Crystals of space group P4/nmm and their basal-plane product of resistivity and mean free path, formation energy and basal-plane Drude plasma energy

Each row is one of 7 crystals of space group P4/nmm. The columns give the basal-plane product of resistivity and mean free path, formation energy and basal-plane Drude plasma energy. These were calculated in VASP with PBE+D3(BJ).

| crystal | basal-plane product of resistivity and mean free path (×10⁻¹⁶ Ω m²) | formation energy (eV/atom) | basal-plane Drude plasma energy (eV) |
|---|---|---|---|
| InP | 29.606 | 0.1305 | 3.31 |
| CoS | 7.802 | -0.4983 | 4.89 |
| FeS | 12.941 | -0.5929 | 3.74 |
| InBi | 25.746 | -0.0136 | 4.34 |
| InSb | 22.882 | 0.0158 | 4.36 |
| NiS | 5.859 | -0.3639 | 5.74 |
| InAs | 31.984 | 0.0221 | 3.43 |

The formation energy and the basal-plane product of resistivity and mean free path tend to rise together. A higher formation energy mostly goes with a larger basal-plane product of resistivity and mean free path. NiS is an exception. Its formation energy is higher than that of FeS (-0.3639 eV/atom against -0.5929 eV/atom). But its basal-plane product of resistivity and mean free path is smaller: 5.859 ×10⁻¹⁶ Ω m² against 12.941 ×10⁻¹⁶ Ω m². The 4 crystals that contain indium have a mean formation energy of 0.0387 eV/atom. The others have a mean of -0.4850 eV/atom. Consider InP 0.1305 eV/atom, InAs 0.0221 eV/atom, InSb 0.0158 eV/atom, InBi -0.0136 eV/atom. One element goes down a group from each crystal to the next. The formation energy falls every time.